I used Quantum ESPRESSO 7.5 with LDA to calculate the minimum optical phonon frequency, maximum zone-centre phonon frequency without LO shift and formation energy of 11 crystals of space group P4/mmm, and the table lists the results.

| crystal | min. optical phonon at Γ (cm⁻¹) | max. phonon at Γ, no LO shift (cm⁻¹) | formation energy (eV/atom) |
|---|---|---|---|
| ZrPbSeO2 | -204.97 | 433.6 | -2.04 |
| LiBr2F | -247.05 | 280.0 | -1.36 |
| LiInO | 86.12 | 378.7 | -1.34 |
| NaBr2F | 48.87 | 292.3 | -1.46 |
| ZrGe2SnO6 | -271.56 | 877.2 | -1.82 |
| NaTaSO2 | -147.40 | 541.5 | -2.29 |
| TaPd | 133.15 | 188.5 | -0.35 |
| Ba2ZrSnO6 | 87.54 | 773.2 | -3.15 |
| HfTiCN | 231.77 | 666.3 | -1.60 |
| Cd2SeS | 42.93 | 207.3 | -0.51 |
| TiAlN2 | 288.68 | 616.2 | -1.74 |

The formation energy ranges from -3.15 eV/atom for Ba2ZrSnO6 to -0.35 eV/atom for TaPd. Where one crystal has a higher maximum zone-centre phonon frequency without LO shift than another, its formation energy is in most cases lower. The tendency does not hold for HfTiCN and ZrPbSeO2. The maximum zone-centre phonon frequency without LO shift is 666.3 cm⁻¹ for HfTiCN and 433.6 cm⁻¹ for ZrPbSeO2, so it is higher for HfTiCN, whereas the formation energy of HfTiCN (-1.60 eV/atom) is higher than that of ZrPbSeO2 (-2.04 eV/atom). ZrGe2SnO6 and NaTaSO2 also depart from the tendency. Although the maximum zone-centre phonon frequency without LO shift of ZrGe2SnO6 is higher, at 877.2 cm⁻¹ compared with 541.5 cm⁻¹ for NaTaSO2, its formation energy (-1.82 eV/atom) is higher than that of NaTaSO2 (-2.29 eV/atom). The 3 crystals that contain zirconium have a mean formation energy of -2.34 eV/atom, and the others one of -1.33 eV/atom. Negative entries in this table of phonon frequencies denote imaginary frequencies, and they show that the structure is not stable as given.